Listed here are 17 crystals that contain silver together with their volume per atom and formation energy. The values were computed with PBE in VASP.

| crystal | structure | volume per atom (Å³) | formation energy (eV/atom) |
|---|---|---|---|
| AgAu5Sn6 | P-3m1 | 23.7 | -0.170 |
| La2Mn3Ag9 | C222 | 20.1 | -0.026 |
| BaAg4N2 | I4_1/amd | 19.7 | 0.345 |
| Ag3AsSe3 | R3c | 25.0 | -0.098 |
| MgTiTlAg | F-43m | 19.6 | 0.062 |
| AlInAg2O4 | P-1 | 13.2 | -1.478 |
| CuAgSn2 | P3m1 | 21.5 | -0.003 |
| KLi2Ta2Nb2AgO12 | R3 | 12.4 | -2.436 |
| CuAg3Br2Cl2 | R-3m | 22.0 | -0.347 |
| In2AgGe2 | I4_1/amd | 23.9 | 0.171 |
| SrIn3Ni2Ag6 | P6/mmm | 21.2 | -0.031 |
| Ca4Ag2PbBi | R-3m | 27.9 | -0.556 |
| CaNi9Ag2 | P6_3/mmc | 13.3 | 0.019 |
| Hf2Ag | Cmcm | 20.4 | 0.079 |
| AgBi3 | Cu3Au type | 28.9 | 0.197 |
| GaIn3Ag3Au | Amm2 | 20.5 | -0.021 |
| AgTe | Pnma | 27.3 | -0.045 |

Of all entries, BaAg4N2 has the highest formation energy (0.345 eV/atom) and KLi2Ta2Nb2AgO12 the lowest (-2.436 eV/atom). In this table the volume per atom and the formation energy show no clear relation. AlInAg2O4 and CaNi9Ag2 have nearly the same volume per atom (13.2 Å³ and 13.3 Å³) but clearly different values of formation energy (-1.478 eV/atom and 0.019 eV/atom).